This table gives calculated densities of states near the Fermi level for 12 crystals that contain ruthenium. The calculations used PBE and were run in SIESTA 5.4.2. Unlike the other columns, the mean atomic mass needs no calculation. The formula gives it.

```
crystal	structure	DOS within 0.2 eV of the Fermi level (states/eV per atom)	mean atomic mass (u)
Ag2Ir3Ru5	Cmmm	1.338	129.8
TiTaRu4	F-43m	1.269	105.5
PtRu3	Cu3Au type	1.063	124.6
TaRu	P4/mmm	1.013	141.0
IrRu	WC type	0.976	146.6
RuBiO3	R3m	0.616	71.6
HfNiRuSi2	I-4m2	0.473	78.9
IrRuO3	R3c	0.441	68.3
CoNiRuSi6	Imm2	0.393	43.0
NiRu2Si6	Immm	0.366	47.7
Al4CuIrRu2	Pmmm	0.289	70.7
Sr2RuBiO6	P4/mmm	0.268	58.1
```

Of all entries, Ag2Ir3Ru5 has the highest density of states near the Fermi level (1.338 states/eV per atom) and Sr2RuBiO6 the lowest density of states near the Fermi level (0.268 states/eV per atom). As a rule, a higher mean atomic mass comes with a higher density of states near the Fermi level here, with some exceptions. IrRu and TiTaRu4 are an exception. IrRu has a higher mean atomic mass than TiTaRu4 (146.6 u and 105.5 u), but a lower density of states near the Fermi level (0.976 states/eV per atom and 1.269 states/eV per atom). The 3 crystals that contain silicon have a mean density of states near the Fermi level of 0.411 states/eV per atom, the rest one of 0.808 states/eV per atom.

Whether every one of these crystals can actually be made is beyond what these calculations show. Some exist only on paper.